# Computed densities of states near the Fermi level of crystals that contain carbon

The table lists 11 crystals that contain carbon with their densities of states near the Fermi level. We calculated these values with LDA, using CP2K. The geometries come from an earlier relaxation with PBE. The mean atomic mass column requires no calculation. The formula alone determines it. The results say nothing about whether all of these crystals can be made. Several may exist only on paper.

\begin{tabular}{lrr}
\hline
crystal & DOS within 0.2 eV of the Fermi level (states/eV per atom) & mean atomic mass (u) \\
\hline
Ti2CN (R-3m) & 0.3 & 30.44 \\
Ti4CN3 (Cmmm) & 0.4 & 30.69 \\
Ti4CN3 (R-3m) & 0.4 & 30.69 \\
Ti2AlC (P6\_3/mmc) & 0.3 & 33.68 \\
Cr2AlC (P6\_3/mmc) & 0.8 & 35.75 \\
Ti4AlInC2 (P-6m2) & 0.3 & 44.66 \\
Mn6AlGaC2 (Fm-3m) & 1.0 & 45.04 \\
CoAgC2 (Amm2) & 0.6 & 47.71 \\
Y3Ti3Al2C2 (P4mm) & 0.7 & 48.83 \\
In2CO (P3m1) & 0.2 & 64.41 \\
Zn3Cd3Te2C2 (Cmm2) & 0.2 & 81.26 \\
\hline
\end{tabular}

The table gives no clear link between the density of states near the Fermi level and the mean atomic mass. Averaged over the 5 crystals that contain aluminium, the density of states near the Fermi level is 0.6 states/eV per atom. The other crystals give a mean of 0.3 states/eV per atom.